Below are 9 point defects in crystals that contain sulfur with their defect formation energy and gap between filled and empty levels. All values are calculated, with rVV10 in VASP.

| crystal | crystal structure | defect | defect formation energy (eV) | gap between filled and empty levels (eV) |
|---|---|---|---|---|
| WMoSe3S | P3m1 | S vacancy, cell of 23 atoms | 3.33 | 0.07 |
| In2SiS3 | P-1 | S-on-In antisite (1-fold site), cell of 36 atoms | 1.56 | 0.00 |
| Pt3SnSe4S4 | P2/m | S-on-Pt antisite (site 3 of 3), cell of 24 atoms | 2.45 | 0.00 |
| CdPbSeS | R3m | Se-on-Pb antisite, cell of 28 atoms | 1.62 | 0.97 |
| Ge4Se3S | Pm | Ge vacancy (site 4 of 4), cell of 31 atoms | 1.71 | 0.00 |
| GeS2 | Ibam | S vacancy, −2.4% biaxial strain in the (001) plane, cell of 35 atoms | 1.25 | 0.99 |
| Zr2Hf3SeS9 | Cm | Hf vacancy (next to 5 S and 1 Se), cell of 29 atoms | 6.56 | 0.98 |
| Ge3SnSe3S | Pm | Se vacancy (site 3 of 3), cell of 31 atoms | 2.20 | 0.40 |
| SnS | Pnma | Sn-on-S antisite, cell of 32 atoms | 3.85 | 0.00 |

With a gap between filled and empty levels of 0.97 eV for the Se-on-Pb antisite in CdPbSeS and 0.98 eV for the Hf vacancy in Zr2Hf3SeS9, the two are close in gap between filled and empty levels. Their defect formation energy, however, is 1.62 eV and 6.56 eV. Knowing the gap between filled and empty levels of a crystal in this table tells little about its defect formation energy.